For 11 crystals that contain carbon I have computed the mean nearest-neighbour distance and density with SCAN, using VASP. The results are collected in the table below. Note that only the mean atomic mass is not calculated here: it is determined by the formula.

| crystal | mean nearest-neighbour distance (Å) | mean atomic mass (u) | density (g/cm³) |
|---|---|---|---|
| MnCO3 (R-3c) | 1.4661 | 22.99 | 3.8 |
| CaMgC4 (Cmmm) | 1.6073 | 18.74 | 2.1 |
| TaC2 (P6/mmm) | 2.0499 | 68.32 | 12.4 |
| TiTaNb2C2 (P3m1) | 2.1688 | 73.11 | 8.9 |
| V2AlC (R3m) | 2.1827 | 35.22 | 5.0 |
| NbMoCN (Pmm2) | 2.1974 | 53.72 | 8.3 |
| ZrHf2CN (R3m) | 2.2259 | 94.84 | 10.8 |
| ZrHf5C3N3 (Cm) | 2.2648 | 88.48 | 12.3 |
| Hf3Al2W3C4 (P3m1) | 2.2700 | 99.08 | 12.5 |
| Hf4C3N (Pm-3m) | 2.2916 | 95.50 | 13.2 |
| ScAg3C (Pm-3m) | 2.3396 | 76.12 | 7.8 |

I find that mean atomic mass and mean nearest-neighbour distance tend to rise together: where the mean atomic mass is higher, the mean nearest-neighbour distance is usually larger as well. I note an exception in TaC2 and V2AlC. Although TaC2 has a higher mean atomic mass (68.32 u) than V2AlC (35.22 u), its mean nearest-neighbour distance of 2.0499 Å is smaller than the 2.1827 Å found for V2AlC. The largest mean nearest-neighbour distance in the table belongs to ScAg3C and the smallest to MnCO3.